### Computed work function, surface energy and density of states near the Fermi level for films with (11-20) faces that contain nitrogen

We calculate work function, surface energy and density of states near the Fermi level for 7 films with (11-20) faces that contain nitrogen with PBE, running SIESTA 5.4.2, and list the results below.

```
crystal         crystal structure   film  work function (eV)  surface energy (J/m²)  DOS within 0.2 eV of the Fermi level (states/eV per atom)
TaVN2(11-20)                P-6m2  4.3 Å                3.63                  3.138                                                      0.980
ZrTaCN(11-20)                P3m1  9.4 Å                3.04                  3.072                                                      0.430
NbVN2(11-20)                P-6m2  5.7 Å                3.61                  2.890                                                      0.736
ZrHfN2(11-20)               P-6m2  7.9 Å                3.23                  2.629                                                      0.524
HfNbN2(11-20)               P-6m2  9.1 Å                3.51                  2.448                                                      0.500
WN(11-20)                 WC type  4.3 Å                4.13                  2.052                                                      0.672
ZrTiInN(11-20)              P-6m2  4.8 Å                3.19                  1.671                                                      0.501
```

The work function and the density of states near the Fermi level tend to rise together here: a larger work function usually comes with a higher density of states near the Fermi level. Not every pair follows the pattern. For HfNbN2(11-20) and ZrHfN2(11-20), the work functions are 3.51 eV and 3.23 eV, so HfNbN2(11-20) has the larger work function, yet the densities of states near the Fermi level are 0.500 states/eV per atom and 0.524 states/eV per atom, and the density of states near the Fermi level of HfNbN2(11-20) is the lower one. Mean work function: 3.15 eV for the 3 crystals that contain zirconium, 3.72 eV for all others. The work function is largest for WN(11-20) (4.13 eV) and smallest for ZrTaCN(11-20) (3.04 eV). The work function hardly separates TaVN2(11-20) (3.63 eV) from NbVN2(11-20) (3.61 eV). The density of states near the Fermi level does, with 0.980 states/eV per atom against 0.736 states/eV per atom.